For 16 crystals of space group Ama2, the volume per atom and density were obtained from PET-MAD-S 1.6 calculations carried out with UPET, and the results are collected in the following table. Unlike the other columns, the mean atomic mass is determined by the formula alone and was not calculated.

```
crystal       volume per atom (Å³)  density (g/cm³)  mean atomic mass (u)
TiW3                          16.2             15.4                   150
HfWN2                         10.9             14.9                    98
Zr2TaAu                       19.7             11.8                   140
Ni2CuSn                       12.9              9.6                    75
Nb2VSn                        17.5              8.4                    89
Nb2VNi                        15.1              8.1                    74
SrTaNO2                       13.1              8.0                    63
In2CdSe4                      29.4              5.3                    94
KTaCu2Se4                     26.2              5.3                    83
CdAg2SnSe2S2                  26.7              5.2                    84
Cu2ZnSnS4                     20.0              4.6                    55
SiSn                          27.2              4.5                    73
LiTaAlP3                      20.0              4.3                    51
AlGaAg2S4                     21.6              4.2                    55
ZnGa2S4                       21.0              3.8                    48
Sr2SnS4                       27.2              3.7                    60
```

Among the crystals in the table, In2CdSe4 has the largest volume per atom, at 29.4 Å³, while HfWN2 has the smallest, at 10.9 Å³. A higher density is usually accompanied by a smaller volume per atom in this table. Not every pair follows the trend. In2CdSe4, whose density is higher than that of ZnGa2S4 (5.3 g/cm³ versus 3.8 g/cm³), has a volume per atom of 29.4 Å³, which is larger than the 21.0 Å³ found for ZnGa2S4. In2CdSe4 takes up more volume per atom than ZnGa2S4 yet is denser. The heavier average mass of its atoms, 94 u against 48 u, accounts for this. Splitting the table into the 3 crystals that contain selenium and the remainder gives mean volumes per atom of 27.4 Å³ and 18.6 Å³, respectively.